# Minimum direct gaps calculated for crystals of space group R-3c

The following table gives the minimum direct gaps of 9 crystals of space group R-3c, as calculated in SIESTA with PBE. The calculations were performed on crystal structures previously relaxed with r2SCAN. The mean atomic mass column follows from the chemical formula and does not depend on the calculations.

| crystal | mean atomic mass (u) | minimum direct gap (eV) |
|---|---|---|
| Al2O3 | 20 | 6.3 |
| CaCO3 | 20 | 5.1 |
| LaYO3 | 55 | 4.3 |
| Sc2O3 | 28 | 4.3 |
| LaAlO3 | 43 | 3.9 |
| LaGaO3 | 51 | 3.7 |
| AlInO3 | 38 | 2.3 |
| GaInO3 | 47 | 1.5 |
| LuInO3 | 68 | 1.5 |

Splitting the table by whether the crystals contain indium gives 3 crystals with a mean minimum direct gap of 1.8 eV, and a mean of 4.6 eV for the rest. In most cases, a larger minimum direct gap goes together with a lower mean atomic mass. Comparing LaYO3 with AlInO3 shows an exception. The minimum direct gap of LaYO3 is larger (4.3 eV against 2.3 eV), while its mean atomic mass is higher (55 u against 38 u).